We ran PBE in SIESTA on 8 crystals of space group R3. What came out is the minimum direct gap and effective hole mass you see in the table. Before these runs, the structures had already been relaxed, using PBEsol.

```
crystal	minimum direct gap (eV)	hole mass (mₑ)
In3SbO6	1.7	1.869
MgCdSn2O6	1.8	2.226
ZnCdGe2O6	2.1	2.761
In3AsO6	2.2	2.375
In3BiO6	2.3	2.324
Al4GaIn3O12	2.8	2.784
NaLiNb2O6	3.1	2.546
LiTaNbHO6	3.2	1.661
```

For the effective hole mass, the two ends are Al4GaIn3O12 at 2.784 mₑ and LiTaNbHO6 at 1.661 mₑ. What about the minimum direct gap and the effective hole mass? In this table I don't see a clear link between them. In the series In3AsO6 2.375 mₑ, In3SbO6 1.869 mₑ, In3BiO6 2.324 mₑ, only one element changes, going down the group. The effective hole mass doesn't follow a simple trend here.